Computed effective hole mass, band gap and effective electron mass for crystals that contain zirconium

For 11 crystals that contain zirconium, the effective hole mass, band gap and effective electron mass have been calculated with PW91, using SIESTA. The results are collected in the table below. The structures used here were relaxed beforehand with PBEsol. The mean atomic mass is given by the composition and is therefore independent of the calculations reported here.

| crystal | hole mass (mₑ) | mean atomic mass (u) | band gap (eV) | electron mass (mₑ) |
|---|---|---|---|---|
| BaZrB2O6 (R-3) | 3.28 | 34.6 | 4.3 | 1.3 |
| Zr2HfSnO8 (I-4) | 1.48 | 50.6 | 3.8 | 1.0 |
| ZrSO (P2_13) | 0.63 | 46.4 | 2.4 | 0.9 |
| Zr3SnO8 (R-3) | 3.45 | 43.4 | 3.3 | 0.8 |
| ZrSiSn2O8 (P3m1) | 3.02 | 40.4 | 2.8 | 0.7 |
| Sr2ZrHfO6 (I4/m) | 2.33 | 54.1 | 3.9 | 0.7 |
| BaZrGa2O6 (P4/mmm) | 1.11 | 46.4 | 1.6 | 0.6 |
| BaZrAl2O6 (P4/mmm) | 0.80 | 37.9 | 1.7 | 0.6 |
| BaSrZr2O6 (Amm2) | 1.30 | 50.3 | 3.2 | 0.6 |
| Lu2Zr2O7 (Fd-3m) | 1.21 | 58.6 | 2.2 | 0.6 |
| Sr2ZrSnO6 (P4/m) | 1.15 | 48.1 | 3.2 | 0.4 |

- The values of effective hole mass are bounded by those of Zr3SnO8 and ZrSO, at 3.45 mₑ and 0.63 mₑ respectively.
- Where the band gap is larger, the effective hole mass is usually larger too.
- Zr2HfSnO8 and ZrSiSn2O8 form an exception: the larger band gap belongs to Zr2HfSnO8 (3.8 eV, compared with 2.8 eV), whereas its effective hole mass (1.48 mₑ) is smaller than that of ZrSiSn2O8 (3.02 mₑ).
- Likewise, ZrSO has a larger band gap than BaZrGa2O6 (2.4 eV and 1.6 eV, respectively), while the effective hole mass of ZrSO, 0.63 mₑ, is smaller than the value of 1.11 mₑ found for BaZrGa2O6.